Using UPET 0.3.1 with PET-OMAD-S, we calculated the distance to the site's neighbours, substitution energy and change in volume per atom of 8 antimony-doped crystals. The results are tabulated here.

```
crystal,crystal structure,defect,mean distance to neighbours (Å),substitution energy (eV),change in volume (%)
TaPbS2,P6_3/mmc,"Sb-doped, cell of 32 atoms",2.8474,0.26,-0.49
SiGe7,P3m1,"Sb-doped, cell of 48 atoms",2.6497,0.64,1.51
Ge,P4_32_12,"Sb-doped, cell of 24 atoms",2.6890,0.35,1.79
SiGe2,P3m1,"Sb-doped, cell of 36 atoms",2.6369,0.75,2.02
MoP,WC type,"Sb-doped, cell of 36 atoms",2.5875,2.79,2.11
SrSi2,CdI2 type,"Sb-doped, cell of 27 atoms",2.6467,0.58,2.59
Ir2P,antifluorite,"Sb-doped, cell of 24 atoms",2.5514,2.57,3.35
Si3C,R3m,"Sb-doped, cell of 28 atoms",2.5491,0.25,7.55
```

With 2.8474 Å, the distance to the site's neighbours of Sb-doped TaPbS2 is the largest in the set. At the other end, Sb-doped Si3C has 2.5491 Å. Where the distance to the site's neighbours is larger, the change in volume per atom is usually smaller. Compared with Sb-doped SiGe7, Sb-doped Ge has a larger distance to the site's neighbours (2.6890 Å versus 2.6497 Å) and yet a larger change in volume per atom (1.79 % versus 1.51 %). For Sb-doped Ir2P and Sb-doped Si3C, the distances to the site's neighbours almost coincide at 2.5514 Å and 2.5491 Å, while the changes in volume per atom are 3.35 % and 7.55 %.